Calculated minimum optical phonon frequency, maximum zone-centre phonon frequency without LO shift and band gap of crystals of space group R-3m that contain phosphorus

For 9 crystals of space group R-3m that contain phosphorus, we worked out the minimum optical phonon frequency, maximum zone-centre phonon frequency without LO shift and band gap. The method was PBEsol, and the program was Quantum ESPRESSO. The table shows the values. The mean atomic mass is not a calculated result. It follows from the formula.

```
crystal  min. optical phonon at Γ (cm⁻¹)  mean atomic mass (u)  max. phonon at Γ, no LO shift (cm⁻¹)  band gap (eV)
Ca2PBr                                77                 47.76                                265.58          1.419
Al2AsP                               138                 39.96                                324.04          0.000
Cs4HgP2                               32                113.45                                317.75          0.796
Zr2PC                                168                 56.36                                521.76          0.000
Al2SbP                               111                 51.67                                307.45          0.000
Ca2PI                                 71                 59.51                                254.85          1.481
Ca2PCl                                95                 36.65                                276.26          1.329
CaP2C                                134                 28.51                               1286.10          0.691
NaP3                                  55                 28.98                                744.38          0.766
```

- Crystals with a higher minimum optical phonon frequency mostly have a smaller band gap. This is a trend, not a strict rule.
- The trend does not hold for Ca2PBr and Cs4HgP2. Ca2PBr has a minimum optical phonon frequency of 77 cm⁻¹ and Cs4HgP2 one of 32 cm⁻¹. Still, the band gap of Ca2PBr is larger: 1.419 eV against 0.796 eV.
- Taking only the 4 crystals that contain calcium, the mean band gap is 1.230 eV. Taking all the others, it is 0.312 eV.

PBEsol usually gives band gaps that are smaller than measured values.